## Calculated volume per atom and density for crystals that contain aluminium

For 9 crystals that contain aluminium, volume per atom and density were calculated with SevenNet-l3i5 in SevenNet 0.13.0, and the table gives the results. Mean atomic mass needs no calculation and is derived from the formula.

| crystal | structure | volume per atom (Å³) | mean atomic mass (u) | density (g/cm³) |
|---|---|---|---|---|
| Zr2HfAlN4 | I-4m2 | 11.5 | 55 | 8.0 |
| CeAl2PbO6 | R32 | 11.1 | 50 | 7.5 |
| Al2NiCu2 | R3m | 12.8 | 48 | 6.2 |
| Al3Ag | C2/m | 16.9 | 47 | 4.6 |
| Al2Cu | I4/mmm | 14.5 | 39 | 4.5 |
| Ti3AlC2 | P6_3/mmc | 12.8 | 32 | 4.2 |
| Al4As3P | Pmm2 | 22.7 | 45 | 3.3 |
| AlCl3 | ReO3 type | 26.5 | 33 | 2.1 |
| NaAlSi | P4/nmm | 20.8 | 26 | 2.1 |

The largest volume per atom is that of AlCl3, at 26.5 Å³, and the smallest is that of CeAl2PbO6, at 11.1 Å³. Where the volume per atom is larger, the density is mostly lower. Al3Ag and Ti3AlC2 go against this tendency. The volume per atom of Al3Ag is 16.9 Å³ and that of Ti3AlC2 is 12.8 Å³, but the density of Al3Ag, 4.6 g/cm³, is higher than that of Ti3AlC2, 4.2 g/cm³. Al3Ag has the larger volume per atom but is still the denser of the two, because its atoms are heavier on average: 47 u against 32 u for Ti3AlC2.